### A table of density and bulk modulus for crystals that contain aluminium

For 7 crystals that contain aluminium I computed the density and bulk modulus with PET-OMat-S in UPET 0.3.1. The table gives the results.

```
crystal      structure  density (g/cm³)  bulk modulus (GPa)
Al3Ga2As3P2         Cm              3.7               69.26
Al7InP8          P-3m1              3.4               92.59
ScVAlC           P-6m2              3.9              110.83
AlBAsN            Pmm2              4.2              118.41
Al2Co2Ag          R-3m              6.7              123.86
AlFe2Sn          P-3m1              7.8              136.30
YAl3N4            Cmmm              4.6              202.34
```

The bulk modulus ranges from 69.26 GPa for Al3Ga2As3P2 to 202.34 GPa for YAl3N4. Most crystals with a higher bulk modulus also have a higher density. Al7InP8 and Al3Ga2As3P2 go against this. Al7InP8 has the higher bulk modulus of the two (92.59 GPa against 69.26 GPa), but its density of 3.4 g/cm³ is lower than the 3.7 g/cm³ of Al3Ga2As3P2.